This table lists the volume per atom and density of 14 crystals of space group I-43m, which I calculated with PBE in VASP 6.6.1. The mean atomic mass follows from the chemical formula alone, so it is not a computed result.

| crystal | mean atomic mass (u) | volume per atom (Å³) | density (g/cm³) |
|---|---|---|---|
| BAs | 42.87 | 18.0 | 3.95 |
| Hf4C3 | 107.14 | 13.3 | 13.37 |
| BP4 | 26.94 | 14.4 | 3.11 |
| Al3S4I | 42.01 | 19.1 | 3.66 |
| K4Sn | 55.02 | 61.6 | 1.48 |
| ScAl3As4 | 53.20 | 18.1 | 4.89 |
| Na7H | 20.24 | 32.4 | 1.04 |
| Na | 22.99 | 37.9 | 1.01 |
| Mg4S | 25.86 | 24.2 | 1.77 |
| CaO | 28.04 | 22.8 | 2.04 |
| PdB4 | 29.93 | 10.6 | 4.69 |
| Y3ScRu4 | 89.49 | 19.0 | 7.83 |
| BiO4 | 54.60 | 13.5 | 6.71 |
| SnS4 | 49.39 | 24.5 | 3.34 |

On the whole, a larger volume per atom goes with a lower density in this table. Y3ScRu4 has a larger volume per atom than BP4 (19.0 Å³ against 14.4 Å³), yet its density is higher (7.83 g/cm³ against 3.11 g/cm³). The heavier atoms of Y3ScRu4 explain why it is denser than BP4 despite taking up more volume per atom. Their mean mass is 89.49 u, while that of BP4 is 26.94 u. Because density is mean atomic mass divided by volume per atom, this is the whole reason. BiO4 is a further exception when compared with PdB4. Its volume per atom of 13.5 Å³ is larger than the 10.6 Å³ of PdB4, and still its density of 6.71 g/cm³ is higher than the 4.69 g/cm³ of PdB4. Its atoms being heavier on average (54.60 u against 29.93 u for PdB4) is what makes BiO4 the denser crystal, even with its larger volume per atom. Density is simply the mean atomic mass divided by the volume per atom. In this table K4Sn reaches the largest volume per atom, 61.6 Å³, while PdB4 has the smallest volume per atom, 10.6 Å³. Although Hf4C3 (13.3 Å³) and BiO4 (13.5 Å³) are close in volume per atom, their density differs clearly, with 13.37 g/cm³ for Hf4C3 against 6.71 g/cm³ for BiO4.